Listed here are 6 crystals that contain sulfur together with their volume per atom and density, which were computed with MACE-MPA-0 using MACE 0.3.16. The mean atomic mass is fixed by the formula of each crystal and is therefore not a calculated quantity.

```
crystal,structure,volume per atom (Å³),density (g/cm³),mean atomic mass (u)
BaZrS3,Pnma,25.4,4.24,64.9
MgZnSeS,R3m,23.6,3.53,50.2
AlAgS2,P3m1,18.8,4.38,49.7
CuS,zinc blende,18.0,4.41,47.8
Ti2CuS4,spinel,18.1,3.78,41.1
V4GaS8,F-43m,17.7,3.83,40.8
```

Of all the crystals in the table, BaZrS3 shows the largest volume per atom (25.4 Å³) and V4GaS8 the smallest (17.7 Å³). In general, a higher mean atomic mass goes along with a larger volume per atom in this set. CuS and Ti2CuS4 go against this: CuS has the higher mean atomic mass of the two (47.8 u against 41.1 u), yet its volume per atom is smaller (18.0 Å³ against 18.1 Å³).